Table of mean nearest-neighbour distance, electron affinity and band gap for films with (100) faces

Below are calculated mean nearest-neighbour distance, electron affinity and band gap for 7 films with (100) faces. Method: PBE, program: Quantum ESPRESSO 7.5.

```
crystal         crystal structure                     film  mean nearest-neighbour distance (Å)  electron affinity (eV)  band gap (eV)
NbSi2BiO8(100)              I-4m2                   10.3 Å                                 1.73                    4.77          1.814
TiO2(100)                I4_1/amd                    5.7 Å                                 1.87                    4.70          2.198
AlGa3O6(100)                    –  12 Å, Al at the surface                                 1.88                    4.36          2.382
SrTiO3(100)                I4/mcm                    8.3 Å                                 2.01                    3.67          2.420
ZrO2(100)                  Pca2_1                   10.6 Å                                 2.02                    3.31          3.769
Si5Ge2C(100)                  I-4                    5.3 Å                                 2.12                    4.24          0.627
Zr3Se2O4(100)                   –   7 Å, Se at the surface                                 2.18                    5.19          0.243
```

Electron affinity and band gap tend to move in opposite directions here. The crystals with a larger electron affinity mostly show a smaller band gap. Compare TiO2(100) and Si5Ge2C(100): TiO2(100) has an electron affinity of 4.70 eV and Si5Ge2C(100) one of 4.24 eV, so TiO2(100) has the larger electron affinity. Its band gap is larger, though: 2.198 eV for TiO2(100), 0.627 eV for Si5Ge2C(100). Of all the crystals here, Zr3Se2O4(100) has the smallest band gap, 0.243 eV, and ZrO2(100) the largest, 3.769 eV.